### A table of isotopically pure lattice thermal conductivity at 300 K, elastic constant C44 and elastic constant C33 for crystals of space group P-3m1

In this section we turn to 14 crystals of space group P-3m1, whose isotopically pure lattice thermal conductivity at 300 K, elastic constant C44 and elastic constant C33 were calculated with PET-OMAD-S using UPET and are set out in the table below.

| crystal | lattice thermal conductivity at 300 K, single isotopes (W/(m K)) | C44 (GPa) | C33 (GPa) |
|---|---|---|---|
| CaMg2Sb2 | 4.50 | 29 | 65 |
| Rb2PtC2 | 5.78 | 5 | 317 |
| Sc2InN3 | 10.98 | 94 | 353 |
| Sr2CaTe3 | 5.72 | 30 | 57 |
| K2PdC2 | 5.72 | 5 | 267 |
| Sc2AlN3 | 20.44 | 138 | 458 |
| SrMg2Sb2 | 5.64 | 29 | 61 |
| SrZn2N2 | 8.88 | 87 | 231 |
| BaMg2As2 | 4.72 | 38 | 87 |
| CaZn2P2 | 5.84 | 37 | 113 |
| Cs2PtC2 | 4.31 | 3 | 287 |
| CaZn2As2 | 4.08 | 27 | 100 |
| Sr2CaO3 | 5.71 | 64 | 172 |
| Sr2CaSe3 | 7.39 | 37 | 73 |

The isotopically pure lattice thermal conductivity at 300 K and the elastic constant C44 tend to go together: where the isotopically pure lattice thermal conductivity at 300 K is higher, the elastic constant C44 is mostly higher as well. The tendency does not hold everywhere. Compared with BaMg2As2, Rb2PtC2 has the higher isotopically pure lattice thermal conductivity at 300 K (5.78 W/(m K) against 4.72 W/(m K)) but an elastic constant C44 that is lower, 5 GPa against 38 GPa. Grouping the crystals shows a mean isotopically pure lattice thermal conductivity at 300 K of 13.43 W/(m K) for the 3 that contain nitrogen, set against 5.40 W/(m K) for all the others.